**C-axis phonon-limited hole mobility at 300 K, linear thermal expansion coefficient at 300 K and basal-plane phonon-limited electron mobility at 300 K of crystals of space group P-4m2**

Below are calculated c-axis phonon-limited hole mobility at 300 K, linear thermal expansion coefficient at 300 K and basal-plane phonon-limited electron mobility at 300 K for 7 crystals of space group P-4m2. Method: PBEsol, program: Quantum ESPRESSO 7.5. The mobility also draws on other calculations: HSE06 bands from VASP, and GGA electron–phonon couplings from Quantum ESPRESSO.

| crystal | c-axis phonon-limited hole mobility at 300 K (cm²/(V s)) | linear thermal expansion at 300 K (×10⁻⁶/K) | basal-plane phonon-limited electron mobility at 300 K (cm²/(V s)) |
|---|---|---|---|
| Zn2TeSe | 108.48 | 7.8 | 828.6 |
| Zn2SeS | 55.80 | 7.1 | 543.4 |
| ZnCdSe2 | 53.42 | 5.8 | 754.2 |
| MgZnTe2 | 59.93 | 5.7 | 681.4 |
| GaAlP2 | 129.44 | 3.9 | 181.2 |
| AlInP2 | 180.18 | 3.7 | 245.7 |
| B2PN | 189.97 | 3.4 | 596.2 |

Zn2TeSe has the largest linear thermal expansion coefficient at 300 K in the table at 7.8 ×10⁻⁶/K, and B2PN the smallest at 3.4 ×10⁻⁶/K. There is a rough inverse trend. A higher c-axis phonon-limited hole mobility at 300 K usually comes with a smaller linear thermal expansion coefficient at 300 K. This does not hold for Zn2TeSe and ZnCdSe2, though: the c-axis phonon-limited hole mobility at 300 K of Zn2TeSe is higher (108.48 cm²/(V s) compared with 53.42 cm²/(V s)), yet its linear thermal expansion coefficient at 300 K is larger than that of ZnCdSe2 (7.8 ×10⁻⁶/K compared with 5.8 ×10⁻⁶/K). Mean linear thermal expansion coefficient at 300 K: 6.6 ×10⁻⁶/K for the 4 crystals that contain zinc, 3.7 ×10⁻⁶/K for all others.